The table lists the calculated minimum direct gap, electron affinity and ionisation energy of 12 films with (010) faces that contain phosphorus. All values were obtained with r2SCAN in VASP.

| crystal | crystal structure | film | minimum direct gap (eV) | electron affinity (eV) | ionisation energy (eV) |
|---|---|---|---|---|---|
| Sr3P4(010) | Fdd2 | 4.3 Å | 1.62 | 1.669 | 3.288 |
| Ga3Sb2P(010) | Imm2 | 18.7 Å | 0.63 | 4.210 | 4.724 |
| AlIn2As2P(010) | Imm2 | 12.5 Å | 1.45 | 3.778 | 5.205 |
| Ga3As2P(010) | Imm2 | 11.8 Å | 1.70 | 3.998 | 5.249 |
| AlGa3As3P(010) | Cm | 7.9 Å | 1.83 | 4.022 | 5.419 |
| AlGa3PN3(010) | Cm | 5.0 Å | 1.70 | 3.833 | 5.532 |
| AlGa3P2N2(010) | Cm | 5.3 Å | 1.23 | 4.330 | 5.555 |
| AlIn2P3(010) | Cc | 7.0 Å | 1.88 | 3.713 | 5.595 |
| AlGa2InP4(010) | Cm | 7.8 Å | 2.19 | 3.721 | 5.766 |
| Al4AsP3(010) | Cm | 7.9 Å | 1.87 | 4.231 | 5.926 |
| Al4As3P(010) | Cm | 4.0 Å | 2.56 | 3.607 | 6.009 |
| Al3Ga2P5(010) | Cm | 3.9 Å | 2.62 | 3.665 | 6.138 |

The ionisation energy ranges from 3.288 eV for Sr3P4(010) to 6.138 eV for Al3Ga2P5(010). Crystals with a larger minimum direct gap tend to have a higher ionisation energy. Compared with AlGa3P2N2(010), Ga3As2P(010) has a larger minimum direct gap (1.70 eV against 1.23 eV) but an ionisation energy that is lower (5.249 eV against 5.555 eV). This pair runs against the tendency.